# Summary of computed density and Fermi velocity for crystals of two elements

The table lists the density and Fermi velocity of 13 crystals of two elements, calculated with PBE in CP2K. The mean atomic mass was not calculated but followed directly from the formula of each crystal.

\begin{tabular}{lrrrr}
\hline
crystal & structure & density (g/cm³) & mean Fermi velocity (×10⁵ m/s) & mean atomic mass (u) \\
\hline
Ti3Sn & Cu3Au type & 5.96 & 1.792 & 65.6 \\
NiW2 & I4/mmm & 16.24 & 1.999 & 142.1 \\
HgPd3 & Cu3Au type & 12.90 & 3.299 & 130.0 \\
PdRh & P4/mmm & 11.75 & 3.408 & 104.7 \\
TaSn & P-3m1 & 9.93 & 3.671 & 149.8 \\
ScGe & Cmcm & 5.06 & 4.400 & 58.8 \\
MoSi & CsCl type & 7.25 & 4.500 & 62.0 \\
SrLi & CsCl type & 2.06 & 5.052 & 47.3 \\
CrW & Cmmm & 13.96 & 5.199 & 117.9 \\
HfSi2 & I4/mmm & 8.06 & 5.572 & 78.2 \\
NbW & Cmme & 13.57 & 6.070 & 138.4 \\
LiPt & WC type & 12.06 & 8.495 & 101.0 \\
NaPb & CsCl type & 6.47 & 11.436 & 115.1 \\
\hline
\end{tabular}

Crystals with a higher density generally had a higher mean atomic mass, although the trend was not strict. For CrW and TaSn, the relation was reversed: CrW had the higher density (13.96 g/cm³, compared with 9.93 g/cm³), yet its mean atomic mass (117.9 u) was lower than that of TaSn (149.8 u). The volume per atom of TaSn is 25.0 Å³, against 14.0 Å³ for CrW. This larger volume makes TaSn the less dense crystal even though its atoms are heavier. With 16.24 g/cm³, NiW2 showed the highest density of all entries. At the other end, the density of SrLi was 2.06 g/cm³.

With PBE, volumes usually come out slightly above measured values, and densities correspondingly slightly below.